This table covers 14 crystals of space group I-4m2 that contain sulfur. Their lattice parameter a, elastic constant C13 and c-axis lattice thermal conductivity at 300 K come from PBEsol calculations run in VASP 6.6.1.

```
crystal      a (Å)  C13 (GPa)  c-axis lattice thermal conductivity at 300 K (W/(m K))
Hg3TeS2     4.3323       46.8                                                     0.4
MgHg2S3     4.1324       52.6                                                     0.8
Cd2HgSeS2   4.2047       51.6                                                     1.3
Cd3Te2S     4.4514       40.8                                                     2.9
Mg3Te2S     4.4017       37.2                                                     3.7
Mg2CdS3     4.0495       52.8                                                     5.9
Mg2Zn3SeS4  3.8935       56.4                                                     6.7
Cd3SeS2     4.1878       52.3                                                     7.1
MgZn2Se2S   3.9742       52.4                                                     7.8
ZnCd2S3     3.9900       58.7                                                     8.4
Mg3SeS2     4.0659       48.7                                                     9.1
Zn2CdSeS2   3.9511       58.1                                                    10.2
Zn2CdS3     3.8827       61.6                                                    10.4
Zn3SeS2     3.8565       60.6                                                    14.1
```

Crystals with a larger lattice parameter a mostly have a lower elastic constant C13. Mg2CdS3 and MgZn2Se2S run against this tendency: Mg2CdS3 has the larger lattice parameter a (4.0495 Å against 3.9742 Å), yet its elastic constant C13 is higher, 52.8 GPa against 52.4 GPa. The elastic constant C13 ranges from 37.2 GPa for Mg3Te2S to 61.6 GPa for Zn2CdS3. A mean elastic constant C13 of 41.6 GPa holds for the 3 crystals that contain tellurium. The remaining ones average 55.1 GPa.